Listed below are 14 films that contain antimony together with their minimum direct gap, ionisation energy and electron affinity. These quantities were computed with WC, and the calculations were run in GPAW 26.7.0. Prior to these calculations, the structures were relaxed with PBEsol.

| crystal | crystal structure | film | minimum direct gap (eV) | ionisation energy (eV) | electron affinity (eV) |
|---|---|---|---|---|---|
| Sb4Te3Se3(010) | C2/m | 4.2 Å | 1.38 | 4.860 | 3.54 |
| AlSb(11-20) | wurtzite | 13.1 Å | 1.21 | 4.798 | 3.73 |
| GaInSb2(11-20) | P3m1 | 6.7 Å | 0.93 | 4.808 | 4.31 |
| In3SbAsP(100) | Imm2 | 10.9 Å | 0.54 | 4.579 | 4.04 |
| Al2SbP(11-20) | R3m | 10.3 Å | 0.81 | 4.865 | 4.49 |
| InSb(10-10) | wurtzite | 4.0 Å | 1.51 | 4.749 | 3.54 |
| Ga3InSbAs3(010) | Cm | 4.2 Å | 1.63 | 5.130 | 3.71 |
| GaInBiSb(11-20) | R3m | 9.1 Å | 0.55 | 4.367 | 3.94 |
| Sb4Te5Se(010) | C2/m | 8.5 Å | 0.70 | 4.768 | 4.17 |
| AlIn2Sb3(100) | I-4m2 | 9.1 Å | 0.85 | 4.531 | 3.80 |
| SrCd2Sb2(11-20) | – | 9 Å, Sb at the surface | 0.68 | 3.963 | 3.28 |
| BiSb(11-20) | R3m | 6.7 Å | 0.34 | 4.535 | 4.35 |
| Ga3SbAsP(010) | Imm2 | 8.1 Å | 0.65 | 4.596 | 3.96 |
| GaBSb2(11-20) | R3m | 8.0 Å | 0.73 | 4.580 | 4.21 |

In general, the ionisation energy tends to be higher where the minimum direct gap is larger. InSb(10-10) and Al2SbP(11-20) do not follow the tendency. The minimum direct gap is 1.51 eV for InSb(10-10) and 0.81 eV for Al2SbP(11-20), so larger for InSb(10-10), while the ionisation energy of InSb(10-10) (4.749 eV) is lower than that of Al2SbP(11-20) (4.865 eV).

Another exception concerns AlIn2Sb3(100), whose minimum direct gap of 0.85 eV is larger than the 0.65 eV of Ga3SbAsP(010), while its ionisation energy of 4.531 eV is nonetheless lower than the 4.596 eV of Ga3SbAsP(010). Of all the entries, Ga3InSbAs3(010) shows the largest minimum direct gap (1.63 eV), while BiSb(11-20) shows the smallest minimum direct gap (0.34 eV).